### Computed entropy at 298 K and transverse speed of sound of crystals of space group P6_3/mmc that contain silicon

Covered here: 6 crystals of space group P6_3/mmc that contain silicon, each with its entropy at 298 K and transverse speed of sound as calculated by PBEsol in VASP.

| crystal | entropy at 298 K (J/(K·mol of atoms)) | transverse speed of sound (km/s) |
|---|---|---|
| TiBeSi | 17 | 5.4 |
| Si | 20 | 5.1 |
| ZrBeSi | 18 | 5.0 |
| HfBeSi | 21 | 3.8 |
| TaBeSi | 22 | 3.6 |
| Nb2SiAs | 27 | 3.5 |

TiBeSi has the highest transverse speed of sound in the table, at 5.4 km/s, and Nb2SiAs the lowest, at 3.5 km/s. Across the table, entropy at 298 K mostly falls as transverse speed of sound increases, so a higher transverse speed of sound tends to mean a lower entropy at 298 K. Si and ZrBeSi run against this tendency: Si has the higher transverse speed of sound of the two (5.1 km/s against 5.0 km/s), yet its entropy at 298 K is higher (20 J/(K·mol of atoms) against 18 J/(K·mol of atoms)). For TiBeSi 5.4 km/s, ZrBeSi 5.0 km/s, HfBeSi 3.8 km/s, where one element moves down its group, the transverse speed of sound goes down at every step.